The table lists the mean nearest-neighbour distance, Young's modulus and longitudinal speed of sound of 6 crystals with the cubic perovskite structure, calculated with PBEsol in Quantum ESPRESSO.

```
crystal  mean nearest-neighbour distance (Å)  Young's modulus (GPa)  longitudinal speed of sound (km/s)
CsMnF3                                 2.326                  81.07                                 4.6
RbMnF3                                 2.278                  80.14                                 5.0
SrHfS3                                 2.666                 103.95                                 5.2
KMnF3                                  2.252                  75.28                                 5.6
SrCrO3                                 2.048                 285.62                                 7.7
CaZrO3                                 2.217                 223.22                                 8.1
```

The longitudinal speed of sound and the mean nearest-neighbour distance largely move in opposite directions. SrHfS3 and CsMnF3 go against this tendency: SrHfS3 has the higher longitudinal speed of sound (5.2 km/s against 4.6 km/s), yet its mean nearest-neighbour distance is larger (2.666 Å against 2.326 Å). Averaged over the 3 crystals that contain fluorine, the longitudinal speed of sound is 5.1 km/s. The remaining crystals average 7.0 km/s.